Tabulated are calculated effective hole mass and lattice parameter a (r2SCAN, VASP) for 8 crystals of space group P-6m2 that contain sulfur.

| crystal | hole mass (mₑ) | a (Å) |
|---|---|---|
| Y2Te2S | 0.27 | 4.4718 |
| BeIn2P2S | 0.37 | 4.0289 |
| Al2GaInS6 | 0.24 | 3.9315 |
| MgPbSeS | 0.34 | 3.9473 |
| Ca3SeS2 | 0.74 | 4.0346 |
| BeAl2P2S | 0.42 | 3.7197 |
| La2HfS2N2 | 0.29 | 3.6878 |
| Y2GaInS6 | 0.73 | 4.2261 |

Across the table, the lattice parameter a gives little indication of the effective hole mass. Extremes of effective hole mass: Ca3SeS2 at 0.74 mₑ and Al2GaInS6 at 0.24 mₑ. BeIn2P2S and Ca3SeS2 have nearly the same lattice parameter a (4.0289 Å and 4.0346 Å) but clearly different effective hole masses (0.37 mₑ and 0.74 mₑ).